The table below lists the maximum atomic spin moment, degree of spin polarisation near the Fermi level and density of states near the Fermi level of 8 crystals of space group P4/mmm, all of which were calculated with PBEsol in FLEUR MaX-R8.1. All calculations were done on structures that had previously been relaxed with LDA.

```
crystal	max. spin moment of an atom (μB)	degree of spin polarisation (%)	DOS within 0.2 eV of the Fermi level (states/eV per atom)
NbAlCo6	0.795	27.4	1.217
Mn6ZnCuN2	1.285	10.1	0.969
FeCo2Ni	2.531	40.4	0.968
NaMn6ZnN2	2.544	25.2	0.823
Mn6ZnAgN2	2.734	21.4	0.805
Mn6ZnInN2	1.199	23.0	0.803
Mn6ZnAuN2	2.791	10.5	0.747
SrFeSO2	2.741	41.4	0.332
```

Of all the crystals in the table, SrFeSO2 has the highest degree of spin polarisation near the Fermi level at 41.4 %, while Mn6ZnCuN2 has the lowest degree of spin polarisation near the Fermi level at 10.1 %. The density of states near the Fermi level does not follow the degree of spin polarisation near the Fermi level in any obvious pattern across this set of crystals. When only one element is changed down a group, as in Mn6ZnCuN2 10.1 %, Mn6ZnAgN2 21.4 %, Mn6ZnAuN2 10.5 %, the degree of spin polarisation near the Fermi level goes up at some steps and down at others.